# Crystals that contain selenium: band gaps

VASP calculations at the evGW0@r2SCAN level were carried out for 7 crystals that contain selenium, and the resulting band gaps are tabulated below. The geometries used here had been relaxed with r2SCAN. The mean atomic mass is not a result of the calculations but follows directly from the formula.

| crystal | structure | band gap (eV) | mean atomic mass (u) |
|---|---|---|---|
| TeSeO6 | R-3 | 2.971 | 37.8 |
| MgSe | rock salt | 3.327 | 51.6 |
| Mg4Te3Se | Pm-3m | 1.511 | 69.9 |
| Zn5Te4Se | Cm | 2.446 | 91.6 |
| CdSe | zinc blende | 1.419 | 95.7 |
| In2TeSe | Fmmm | 0.617 | 109.1 |
| IrSbSe | P2_13 | 1.460 | 131.0 |

The band gap ranges from 0.617 eV for In2TeSe to 3.327 eV for MgSe. Crystals with a larger band gap tend to have a lower mean atomic mass. Against this trend, the mean atomic mass of MgSe (51.6 u) is higher than that of TeSeO6 (37.8 u), even though the band gap of MgSe (3.327 eV) is larger than that of TeSeO6 (2.971 eV).